This memo covers 14 films with (11-20) faces that contain nitrogen. For each one the table gives band gap, surface energy and work function, as calculated with PBEsol in VASP.

```
crystal           crystal structure   film  band gap (eV)  surface energy (J/m²)  work function (eV)
AlGaInN3(11-20)                P3m1  7.6 Å            0.0                   1.97                 4.6
AlGaPN(11-20)                   R3m  5.1 Å            0.0                   0.79                 4.6
TaN(11-20)                  WC type  5.9 Å            0.0                   3.39                 4.4
TaNbN2(11-20)                 P-6m2  8.8 Å            0.0                   3.33                 4.3
MgMnMo2N4(11-20)              P-3m1  5.7 Å            0.0                   2.92                 4.1
Mo2N(11-20)                    R-3m  4.3 Å            0.0                   3.02                 4.1
NbVCN(11-20)                   P3m1  5.8 Å            0.0                   2.90                 4.0
YScIn2N4(11-20)                R-3m  5.0 Å            0.0                   2.21                 3.8
TiNbCN(11-20)                  P3m1  5.9 Å            0.0                   2.65                 3.7
HfVN2(11-20)                  P-6m2  4.4 Å            0.0                   2.42                 3.6
Hf4C3N(11-20)                  R-3m  8.1 Å            0.0                   3.74                 3.6
Hf2CrCN2(11-20)                P3m1  7.9 Å            0.0                   3.16                 3.5
Ba2N(11-20)                    R-3m  9.9 Å            0.0                   0.33                 2.2
Na2MnN2(11-20)                P-3m1  8.9 Å            0.0                  −0.30                 2.1
```

The highest surface energy in the table belongs to Hf4C3N(11-20), at 3.74 J/m², and the lowest to Na2MnN2(11-20), at −0.30 J/m². There is no obvious pattern connecting surface energy with work function in the table. For surface energy, the mean is 3.11 J/m² across the 4 crystals that contain carbon and 2.01 J/m² across the others.